Crystals of space group Pbcn: calculated band gap and lattice parameter c

The table below lists band gap and lattice parameter c for 6 crystals of space group Pbcn. All values were calculated with PBEsol in GPAW 26.7.0.

| crystal | band gap (eV) | c (Å) |
|---|---|---|
| SiO2 | 5.42 | 4.517 |
| W2C | 0.00 | 5.182 |
| Ta2C | 0.00 | 5.368 |
| Ru2Si3 | 0.53 | 5.524 |
| Mo2C | 0.00 | 5.174 |
| CdCl2 | 2.49 | 6.542 |

We find no clear connection between the band gap and the lattice parameter c in this set. The 3 crystals that contain carbon have a mean band gap of 0.00 eV, compared with 2.81 eV for the rest.